The table below lists the Young's modulus and minimum optical phonon frequency of 11 crystals that contain lanthanum, calculated with MACE-MPA-0 in MACE.

| crystal | structure | Young's modulus (GPa) | min. optical phonon at Γ (cm⁻¹) |
|---|---|---|---|
| La3GaN4 | Pm-3m | 128.79 | -296.23 |
| La3InO | Pm-3m | 94.50 | 64.56 |
| La4MgP4O | P-43m | 89.49 | 49.61 |
| Rb2LaLuS4 | C2/m | 59.24 | 62.76 |
| Ba2LaAg5O6 | C2/m | 55.55 | 29.68 |
| LaCeO3 | P3m1 | 75.61 | 83.17 |
| LaAuSe2 | Pnnm | 35.88 | 29.66 |
| La3TiAl2O9 | Cmmm | 270.26 | 68.02 |
| Sr2LaTaN4 | C2/m | 192.13 | -240.39 |
| CaLa2HfZn4 | R-3m | 51.61 | 50.78 |
| LaGa2Pd | Cmmm | 83.49 | 53.10 |

No consistent tendency linking Young's modulus to minimum optical phonon frequency can be made out from these data. In terms of minimum optical phonon frequency, LaCeO3 comes out on top with 83.17 cm⁻¹, and La3GaN4 at the bottom with -296.23 cm⁻¹. Of the crystals listed, 5 contain oxygen. Their mean minimum optical phonon frequency is 59.01 cm⁻¹, against -56.72 cm⁻¹ for the remainder.

A negative entry among the phonon frequencies should be read as an imaginary frequency, which means that the structure is unstable in this form.